For 6 crystals of space group P4mm that contain phosphorus we calculated the elastic constant C13, elastic constant C11 and lattice parameter a with PBE in GPAW 26.7.0, and the results are gathered in the table below.

| crystal | C13 (GPa) | C11 (GPa) | a (Å) |
|---|---|---|---|
| Rb2Na2PBr | 10.4 | 32 | 5.083 |
| BaCa2AsP | 21.1 | 54 | 5.041 |
| BaMg2AsP | 24.8 | 82 | 4.504 |
| K2Ca2AsP | 16.9 | 48 | 5.084 |
| K2Na2PBr | 11.3 | 34 | 4.965 |
| BaCd2AsP | 24.8 | 79 | 4.526 |

Looking at the lattice parameter a, the values span from 4.504 Å for BaMg2AsP to 5.084 Å for K2Ca2AsP. There is a general tendency for the lattice parameter a to be smaller in crystals whose elastic constant C11 is higher, with some exceptions. BaCa2AsP and K2Na2PBr break the pattern: BaCa2AsP has the higher elastic constant C11 of the two (54 GPa versus 34 GPa), and still its lattice parameter a (5.041 Å) is larger than that of K2Na2PBr (4.965 Å). Taken as a group, the 3 crystals that contain barium have a mean lattice parameter a of 4.690 Å, the others one of 5.044 Å.